Crystals of space group P-3m1 that contain nickel: density of states near the Fermi level, density and mean nearest-neighbour distance

This table collects calculated density of states near the Fermi level, density and mean nearest-neighbour distance for 12 crystals of space group P-3m1 that contain nickel, obtained with r2SCAN as implemented in VASP 6.6.1.

```
crystal   DOS within 0.2 eV of the Fermi level (states/eV per atom)  density (g/cm³)  mean nearest-neighbour distance (Å)
Al3Ni2                                                        0.239            4.882                                 2.42
Ni2RuSi6                                                      0.228            5.251                                 2.34
Cr3NiSb4                                                      0.335            7.168                                 2.71
Al3NiRh2                                                      0.594            7.451                                 2.53
Ga3Ni2                                                        0.260            7.998                                 2.42
Fe3Co2Ni                                                      1.136            8.341                                 2.45
In3Ni2                                                        0.320            8.702                                 2.63
FeCoNi2                                                       0.910            8.852                                 2.48
NiMo2                                                         1.068            9.783                                 2.65
NiPd                                                          1.524           10.504                                 2.50
NiRu2                                                         1.359           11.331                                 2.60
FeNi2Pt                                                       1.091           12.321                                 2.50
```

Among these crystals, the highest density of states near the Fermi level belongs to NiPd, at 1.524 states/eV per atom, and the lowest to Ni2RuSi6, at 0.228 states/eV per atom. Crystals with a higher density mostly have a higher density of states near the Fermi level as well. One case against the tendency: Ga3Ni2, with a higher density than Cr3NiSb4 (7.998 g/cm³ against 7.168 g/cm³), has a density of states near the Fermi level of 0.260 states/eV per atom, which is lower than the 0.335 states/eV per atom of Cr3NiSb4. A close match in density does not mean a close match in density of states near the Fermi level: In3Ni2 and FeCoNi2 have 8.702 g/cm³ and 8.852 g/cm³, but 0.320 states/eV per atom and 0.910 states/eV per atom.